## Results for crystals of space group R3: band gap and lattice parameter a

The table below lists the band gap and lattice parameter a I have calculated so far for 12 crystals of space group R3, using AM05 in SIESTA. The mean atomic mass in the table is not a calculated result. It follows directly from the formula of each crystal.

| crystal | band gap (eV) | a (Å) | mean atomic mass (u) |
|---|---|---|---|
| Mg2ZrGeO6 | 4.0 | 5.2039 | 31 |
| Li2VBiO6 | 0.9 | 5.2587 | 37 |
| Co3NiSi4 | 0.0 | 6.2106 | 43 |
| Li2BiSbO6 | 1.3 | 5.4333 | 44 |
| LaY2ScO6 | 4.3 | 5.7856 | 46 |
| Al2RuBiO6 | 0.0 | 5.2127 | 46 |
| Ga2InN3 | 0.9 | 5.7507 | 49 |
| La2YScO6 | 4.4 | 5.8727 | 51 |
| Na2TaNbS6 | 1.4 | 6.4401 | 51 |
| La3ScO6 | 4.0 | 6.0000 | 56 |
| MgSnBi2O6 | 2.9 | 5.7379 | 66 |
| FeRuBi2O6 | 0.0 | 5.6539 | 67 |

Knowing the band gap of a crystal here tells me little about its lattice parameter a. The mean band gap differs between the two groups, at 4.2 eV for the 3 crystals that contain lanthanum and 1.3 eV for all others. Measured band gaps are usually larger than those calculated with AM05.